Minimum direct gap and electron affinity of sheets that contain antimony

Calculations with RPBE+D3 in GPAW supplied the minimum direct gap and electron affinity shown for the 7 sheets that contain antimony in this table. All structures were first relaxed with PBE+D3(BJ), and the properties were then calculated on those geometries.

| crystal | form | minimum direct gap (eV) | electron affinity (eV) |
|---|---|---|---|
| BiSbS3 | 2 layers | 1.5 | 3.866 |
| Sb2S3 | 2 layers | 1.1 | 4.578 |
| Sb2Te3 | 2 layers | 0.4 | 4.125 |
| BiSb3Te4Se2 | single layer | 1.1 | 3.902 |
| Sb2Se3 | single layer | 0.9 | 3.967 |
| BiSbTe3 | single layer | 1.1 | 3.859 |
| SbBr3 | 2 layers | 2.4 | 3.821 |

On the whole, the minimum direct gap runs against the electron affinity. Where the electron affinity is larger, the minimum direct gap is usually smaller. Not every pair follows it, however. For Sb2S3 the electron affinity is 4.578 eV and for Sb2Se3 it is 3.967 eV, so Sb2S3 has the larger electron affinity, but its minimum direct gap of 1.1 eV is larger than the 0.9 eV found for Sb2Se3. The 3 crystals that contain tellurium have a mean minimum direct gap of 0.9 eV, while the remaining ones average 1.5 eV.